**Calculated values of volume per atom and density for crystals of space group P3m1**

For 16 crystals of space group P3m1, the volume per atom and density were calculated with PBE, using VASP, and are given in the following table. No calculation enters the mean atomic mass, which is given by the formula of each crystal.

| crystal | volume per atom (Å³) | density (g/cm³) | mean atomic mass (u) |
|---|---|---|---|
| ReWMoSe9 | 30.87 | 5.28 | 98 |
| CdHg3Se2S2 | 28.66 | 6.78 | 117 |
| Al2BiAs | 28.08 | 5.00 | 84 |
| In3AsP2 | 27.49 | 4.85 | 80 |
| Mg2AsI | 27.27 | 3.81 | 63 |
| Mn2Zn2Te3Se | 23.15 | 6.30 | 88 |
| Al2GaAs2P | 22.66 | 3.72 | 51 |
| MgCd | 22.30 | 5.09 | 68 |
| Mg3Zn3SeS5 | 22.17 | 3.17 | 42 |
| In2Au6PdBi | 21.98 | 13.05 | 173 |
| Cu2Au4Pd3Sb3 | 21.03 | 10.53 | 133 |
| Ga2BSbP2 | 20.40 | 4.53 | 56 |
| Ta2NbVSi2 | 16.89 | 9.21 | 94 |
| FeCoPd | 13.03 | 9.39 | 74 |
| Al3InN4 | 11.90 | 4.39 | 31 |
| ScAlInN3 | 11.01 | 5.75 | 38 |

Of all crystals listed, In2Au6PdBi has the highest density (13.05 g/cm³) and Mg3Zn3SeS5 the lowest (3.17 g/cm³). A higher density goes, as a rule, with a higher mean atomic mass. A counterexample is provided by FeCoPd and ReWMoSe9. The density is 9.39 g/cm³ for FeCoPd and 5.28 g/cm³ for ReWMoSe9, so that of FeCoPd is higher. The mean atomic mass is 74 u for FeCoPd and 98 u for ReWMoSe9, so that of FeCoPd is lower. Density equals mean atomic mass over volume per atom. The volume per atom is 30.87 Å³ for ReWMoSe9 and 13.03 Å³ for FeCoPd, and the larger volume of ReWMoSe9 more than compensates for its heavier atoms. That is why ReWMoSe9 is the less dense crystal. Averaged over the 3 crystals that contain palladium, the density is 10.99 g/cm³, compared with 5.22 g/cm³ for the others. PBE usually gives volumes slightly larger than measured, and hence densities slightly too low.